Below are 8 crystals that contain oxygen. Their band gaps were calculated with LAK. The program was VASP 6.6.1. Before these calculations, all structures were relaxed with PBEsol. Unlike the other values, the mean atomic mass is fixed by the formula.

| crystal | band gap (eV) | mean atomic mass (u) |
|---|---|---|
| NaLaHf2O6 (P4/mmm) | 4.41 | 61.49 |
| LiNbO3 (R-3) | 4.53 | 29.57 |
| TaAsO4 (Cmmm) | 1.06 | 53.31 |
| Li4TaIr3O8 (R-3m) | 0.00 | 57.09 |
| CaFeO2 (P4/mmm) | 0.00 | 31.98 |
| ZrTi2N2O (I4mm) | 0.00 | 38.50 |
| HfNbMo2O8 (P2) | 0.00 | 49.27 |
| SrHfTa2O8 (Cm) | 3.95 | 63.00 |

There is no clear link between the band gap and the mean atomic mass in this set. Keep in mind that some of these crystals exist only on paper. The calculations do not show which of them can be made.